# Computed density, mean nearest-neighbour distance and formation energy of crystals that contain niobium

SIESTA 5.4.2 calculations with PBEsol give the density, mean nearest-neighbour distance and formation energy of the 19 crystals that contain niobium listed here. The column of mean atomic mass follows directly from each formula.

| crystal | structure | density (g/cm³) | mean nearest-neighbour distance (Å) | mean atomic mass (u) | formation energy (eV/atom) |
|---|---|---|---|---|---|
| Sr2ZrNbO6 | P4/mmm | 5.569 | 2.19 | 46 | -3.261 |
| HfNb5C5 | Cm | 8.685 | 2.14 | 64 | -0.784 |
| NbAlSe2O2 | Cmmm | 5.576 | 2.13 | 52 | -1.534 |
| TaNbC2 | P-6 | 10.302 | 2.15 | 74 | -0.150 |
| NbSbO4 | Cmmm | 5.698 | 2.03 | 46 | -2.087 |
| NbVW2 | C2/m | 13.679 | 2.68 | 128 | -0.043 |
| TiNbAl4Cu2 | P-4m2 | 5.285 | 2.67 | 47 | -0.194 |
| YNb6Sn6 | P6/mmm | 8.262 | 2.92 | 105 | -0.351 |
| NbV2In | Ama2 | 7.928 | 2.60 | 77 | 0.111 |
| TiNbC2 | P4/mmm | 6.469 | 2.19 | 41 | -0.850 |
| NbNi3 | Pmmn | 9.370 | 2.50 | 67 | -0.343 |
| KNaNb2S6 | Pmm2 | 3.219 | 2.45 | 44 | -1.053 |
| NbV3O10 | Pm | 3.481 | 1.73 | 29 | -2.510 |
| Ta5NbS4O4 | Pm | 8.671 | 2.23 | 85 | -1.534 |
| Nb2V3WC3 | R3 | 8.556 | 2.07 | 62 | -0.479 |
| TaNb6 | I4/mmm | 9.946 | 2.84 | 105 | -0.004 |
| TaNbW2O8 | Cmm2 | 9.351 | 1.99 | 64 | -2.456 |
| LiNbS3 | Amm2 | 2.895 | 2.31 | 39 | -0.953 |
| NbAg2AuO4 | P-6m2 | 8.315 | 2.08 | 71 | -0.916 |

The mean nearest-neighbour distance is largest for YNb6Sn6, at 2.92 Å, and smallest for NbV3O10, at 1.73 Å. A larger mean nearest-neighbour distance tends to go with a higher formation energy. Compared with Nb2V3WC3, Ta5NbS4O4 has a larger mean nearest-neighbour distance, 2.23 Å against 2.07 Å, but a lower formation energy, -1.534 eV/atom against -0.479 eV/atom. Sr2ZrNbO6 and Ta5NbS4O4 match closely in mean nearest-neighbour distance, at 2.19 Å and 2.23 Å, yet their formation energies are -3.261 eV/atom and -1.534 eV/atom.